# Calculated Debye temperature, lattice parameter a and elastic constant C13 of crystals of space group I-42d

This table covers 12 crystals of space group I-42d. For each it gives Debye temperature, lattice parameter a and elastic constant C13, as calculated with PBEsol using GPAW.

```json
[
  {"crystal": "GaAuTe2", "elastic Debye temperature (K)": 181.0, "a (Å)": 6.21, "C13 (GPa)": 47},
  {"crystal": "CdGeN2", "elastic Debye temperature (K)": 456.6, "a (Å)": 4.89, "C13 (GPa)": 138},
  {"crystal": "Ga2GeSe", "elastic Debye temperature (K)": 286.8, "a (Å)": 5.74, "C13 (GPa)": 43},
  {"crystal": "ZnGeSb2", "elastic Debye temperature (K)": 243.0, "a (Å)": 6.08, "C13 (GPa)": 40},
  {"crystal": "ZnSiP2", "elastic Debye temperature (K)": 498.3, "a (Å)": 5.36, "C13 (GPa)": 69},
  {"crystal": "CdSiAs2", "elastic Debye temperature (K)": 293.1, "a (Å)": 5.87, "C13 (GPa)": 55},
  {"crystal": "GaCuS2", "elastic Debye temperature (K)": 362.4, "a (Å)": 5.31, "C13 (GPa)": 74},
  {"crystal": "ZnSiAs2", "elastic Debye temperature (K)": 365.0, "a (Å)": 5.59, "C13 (GPa)": 56},
  {"crystal": "Ga2SiS", "elastic Debye temperature (K)": 363.1, "a (Å)": 5.55, "C13 (GPa)": 51},
  {"crystal": "SrSiAs2", "elastic Debye temperature (K)": 242.4, "a (Å)": 7.11, "C13 (GPa)": 31},
  {"crystal": "GaAgTe2", "elastic Debye temperature (K)": 188.6, "a (Å)": 6.26, "C13 (GPa)": 43},
  {"crystal": "BeGeAs2", "elastic Debye temperature (K)": 401.6, "a (Å)": 5.39, "C13 (GPa)": 49}
]
```

The Debye temperature ranges from 181.0 K for GaAuTe2 to 498.3 K for ZnSiP2. Crystals with a higher Debye temperature mostly have a smaller lattice parameter a. ZnSiAs2 and GaCuS2 go against this. The Debye temperature of ZnSiAs2 is higher, 365.0 K against 362.4 K. Yet its lattice parameter a is larger, 5.59 Å against 5.31 Å.